**Crystals that contain copper: mean nearest-neighbour distance, density and formation energy**

Using PBE as implemented in the unnamed plane-wave code, the mean nearest-neighbour distance, density and formation energy of 11 crystals that contain copper were calculated. The results are shown below. The mean atomic mass is not a result of the calculations but follows directly from the formula.

| crystal | structure | mean atomic mass (u) | mean nearest-neighbour distance (Å) | density (g/cm³) | formation energy (eV/atom) |
|---|---|---|---|---|---|
| CuBiH4 | Cmmm | 46.1 | 1.7769 | 6.6 | 0.510 |
| Ca3ZnCu2O6 | P2/m | 34.1 | 2.0767 | 4.6 | -1.840 |
| Tl2Cd2CuO6 | I4/mmm | 72.1 | 2.0995 | 8.5 | -0.566 |
| Cu2HgSnS4 | I-4 | 71.8 | 2.3718 | 5.4 | -0.302 |
| Al7NiCu4 | Pmmm | 41.8 | 2.5159 | 4.4 | -0.150 |
| Al2NiCu5 | Pn-3m | 53.8 | 2.5198 | 7.3 | -0.220 |
| NiCu11 | P-6m2 | 63.1 | 2.5525 | 8.8 | 0.019 |
| Ni3Cu3Sn2 | Pm | 75.5 | 2.5851 | 9.2 | -0.091 |
| Ti2GaCuSe6 | P4/mmm | 70.3 | 2.6668 | 4.8 | -0.240 |
| Nb2CuPt | P4/mmm | 111.1 | 2.7040 | 11.4 | -0.147 |
| Cs2InCuI6 | Fm-3m | 120.6 | 3.1420 | 4.9 | -0.940 |

- Crystals with a larger mean nearest-neighbour distance mostly also have a higher mean atomic mass.
- Not every pair follows the pattern. For Al2NiCu5 and Tl2Cd2CuO6, the mean nearest-neighbour distances are 2.5198 Å and 2.0995 Å, so Al2NiCu5 has the larger mean nearest-neighbour distance, yet the mean atomic masses are 53.8 u and 72.1 u, and the mean atomic mass of Al2NiCu5 is the lower one.
- The tendency is broken again by NiCu11 and Cu2HgSnS4. With 2.5525 Å, the mean nearest-neighbour distance of NiCu11 is larger than the 2.3718 Å of Cu2HgSnS4, whereas its mean atomic mass is lower, at 63.1 u compared with 71.8 u.
- Among these crystals, Cs2InCuI6 has the largest mean nearest-neighbour distance, at 3.1420 Å, and CuBiH4 the smallest, at 1.7769 Å.